The table lists the maximum atomic spin moment and work function of 7 single layers, calculated with PBEsol in Quantum ESPRESSO. The crystal structures were relaxed beforehand with PBE.

```
crystal	max. spin moment of an atom (μB)	work function (eV)
Ti2Cr2SeS5	2.72	5.3
CrCoS2Br2	2.60	5.8
VPt2Te6	1.60	4.8
VPt2Se6	1.18	5.3
CoSb2Se4	0.91	4.5
CoSb2S4	0.90	4.8
VSnS4	0.68	6.0
```

The table shows no clear relation between the work function and the maximum atomic spin moment. Of all entries, the largest maximum atomic spin moment belongs to Ti2Cr2SeS5 (2.72 μB) and the smallest maximum atomic spin moment to VSnS4 (0.68 μB).